### Results for crystals of space group Imma: formation energy, effective electron mass and lattice parameter a

Listed below are 8 crystals of space group Imma with their formation energy, effective electron mass and lattice parameter a. All values were calculated with PBEsol, using Quantum ESPRESSO.

| crystal | formation energy (eV/atom) | electron mass (mₑ) | a (Å) |
|---|---|---|---|
| YAlO3 | -3.42 | 0.8 | 5.1952 |
| LaAlO3 | -3.42 | 0.6 | 5.3449 |
| ScAlO3 | -3.30 | 1.6 | 5.1216 |
| ZnAlInO4 | -2.09 | 0.3 | 5.9059 |
| Rb4HCl3 | -1.53 | 0.8 | 6.4532 |
| K2Li2TeS | -1.14 | 0.3 | 6.3947 |
| MgZnSiS4 | -0.78 | 0.5 | 7.0630 |
| K2Mg2SbP | -0.61 | 0.2 | 6.4753 |

Broadly, as the formation energy rises here, the effective electron mass falls. ScAlO3 goes against this. Its formation energy is higher than that of YAlO3 (-3.30 eV/atom against -3.42 eV/atom), yet its effective electron mass is larger (1.6 mₑ against 0.8 mₑ). ScAlO3 has the largest effective electron mass in the table, at 1.6 mₑ, and K2Mg2SbP the smallest, at 0.2 mₑ.